## Table of bulk modulus and elastic constant C33 for crystals of space group P4/mmm

The following data cover 11 crystals of space group P4/mmm. For each, the table gives the bulk modulus and elastic constant C33, calculated with MACE-MPA-0 in MACE.

| crystal | bulk modulus (GPa) | C33 (GPa) |
|---|---|---|
| HfNbC2 | 300.8 | 622.6 |
| NiW | 299.4 | 408.6 |
| Fe2NiCu | 173.2 | 260.8 |
| CaNb2PbO6 | 171.5 | 293.4 |
| TiAlBi2O6 | 159.4 | 228.6 |
| Pt2SeO | 148.1 | 264.9 |
| Zr4Cu3Ir | 119.3 | 137.8 |
| BaGeSO2 | 96.7 | 175.3 |
| NaPbO2 | 79.0 | 238.7 |
| MgGa6Pd | 56.3 | 100.5 |
| Y2PCl3 | 53.9 | 171.0 |

Among these crystals the bulk modulus is highest for HfNbC2 and lowest for Y2PCl3, with values of 300.8 GPa and 53.9 GPa. Broadly, the bulk modulus follows the elastic constant C33: a higher elastic constant C33 mostly goes with a higher bulk modulus. One exception is NaPbO2. Its elastic constant C33 is higher than that of Zr4Cu3Ir (238.7 GPa against 137.8 GPa), yet its bulk modulus is lower (79.0 GPa against 119.3 GPa).

Calculations of this kind do not show whether all of these crystals can be made. Some of them exist only on paper.